### Values of change in volume per atom, distance to the site's neighbours and substitution energy for point defects in crystals that contain copper

This table gives calculated change in volume per atom, distance to the site's neighbours and substitution energy for 17 point defects in crystals that contain copper. The calculations used PBEsol and were run in the unnamed plane-wave code.

```
crystal      crystal structure                      defect  change in volume (%)  mean distance to neighbours (Å)  substitution energy (eV)
CaCuO2                  P4/mmm  Cl-doped, cell of 32 atoms                  4.23                             2.11                      1.96
InCuSiSe4                  I-4  Ga-doped, cell of 35 atoms                 -0.09                             2.42                      0.30
InCu3O2                   R-3m  Zn-doped, cell of 24 atoms                 -0.48                             1.97                      0.00
V3Cu2                   I4/mmm  Pd-doped, cell of 25 atoms                  1.05                             2.72                     -0.68
GaCuSe2                  I-42d  Hg-doped, cell of 32 atoms                  1.30                             2.61                      1.23
Ba2CuHgS4               P4/mmm  Se-doped, cell of 32 atoms                  0.67                             2.43                      0.09
La2Al7Cu                  P4mm  Fe-doped, cell of 40 atoms                 -0.04                             2.37                      0.62
LuCu2O4                 I4_1/a  Hg-doped, cell of 28 atoms                  3.36                             2.22                      1.53
SrCu2S2                 I4/mmm   P-doped, cell of 25 atoms                  0.54                             2.30                      1.37
Cu2ZnSnSe4               I-42m  Zr-doped, cell of 40 atoms                 -0.29                             2.55                     -1.76
NbCuPd6                 P4/mmm  Fe-doped, cell of 32 atoms                  0.16                             2.72                      0.04
GaCuHg2Se4               I-42m  Cd-doped, cell of 32 atoms                 -0.12                             2.63                     -0.69
Al2CuAgTe4                 I-4   S-doped, cell of 32 atoms                 -2.33                             2.37                     -0.70
CuSbS2                    Pnma   V-doped, cell of 32 atoms                  0.12                             2.30                      0.34
Cu3SbTe4                 I-42m  Zn-doped, cell of 32 atoms                  1.09                             2.63                     -0.41
GaInCuAgSe4                I-4  Pb-doped, cell of 32 atoms                  4.99                             2.89                      1.14
ZnCu2GeTe4                 I-4  In-doped, cell of 32 atoms                  2.25                             2.79                      0.47
```

A larger change in volume per atom tends to go with a higher substitution energy, although the relation is not strict. Against this tendency, the substitution energy of Zn-doped Cu3SbTe4 is lower than that of Fe-doped La2Al7Cu, -0.41 eV as opposed to 0.62 eV, even though Zn-doped Cu3SbTe4 has the larger change in volume per atom of the two (1.09 % as opposed to -0.04 %). Similarly, Pd-doped V3Cu2 has a larger change in volume per atom than Ga-doped InCuSiSe4 (1.05 % and -0.09 %, respectively), whereas its substitution energy is lower, at -0.68 eV against 0.30 eV for Ga-doped InCuSiSe4. The highest substitution energy belongs to Cl-doped CaCuO2 (1.96 eV), the lowest to Zr-doped Cu2ZnSnSe4 (-1.76 eV). Only neutral defects are treated, and the energies assume exchange of atoms with the pure elements.